# Computed density, effective hole mass, lattice parameter a and minimum direct gap of crystals of space group P3m1 that contain selenium

Here we have 14 crystals of space group P3m1 that contain selenium. Their density, effective hole mass, lattice parameter a and minimum direct gap were computed with r2SCAN+D3(BJ), using VASP.

```
crystal     density (g/cm³)  hole mass (mₑ)   a (Å)  minimum direct gap (eV)
WSeS                   8.50             1.0  3.2326                    1.220
Mo2Se3S                6.45             0.9  3.2675                    1.214
Mo4Se7S                6.66             1.1  3.2847                    1.005
WMoTeSe3               8.23             1.2  3.3566                    0.847
SiSeS                  3.90             0.5  3.3772                    1.806
TiSnSeS3               4.32             0.5  3.5896                    0.407
ZrTiSe2S2              4.48             0.2  3.6117                    0.464
GeSnSe2S2              4.99             0.5  3.6244                    0.950
Hf2Sn2SeS7             5.40             0.5  3.6592                    1.604
Zr2HfSe3S3             5.35             0.3  3.7120                    1.542
Sn5Se7S3               5.45             0.6  3.7763                    1.294
Ga7InSe8               5.11             0.3  3.7847                    1.256
Al8Te4Se3S             3.76             0.5  3.8900                    1.656
Ga4Te3Se               5.32             0.3  3.9969                    0.727
```

If you compare crystals two at a time, the one with the larger lattice parameter a mostly has the smaller effective hole mass. The tendency does not hold for Al8Te4Se3S and ZrTiSe2S2. The lattice parameter a is 3.8900 Å for Al8Te4Se3S and 3.6117 Å for ZrTiSe2S2, while the effective hole mass is 0.5 mₑ and 0.2 mₑ respectively, so the effective hole mass of Al8Te4Se3S is larger. Although WMoTeSe3 and SiSeS share nearly the same lattice parameter a, 3.3566 Å and 3.3772 Å, their effective hole masses of 1.2 mₑ and 0.5 mₑ are clearly different. A mean lattice parameter a of 3.3029 Å holds for the 3 crystals that contain molybdenum, while the rest average 3.6595 Å.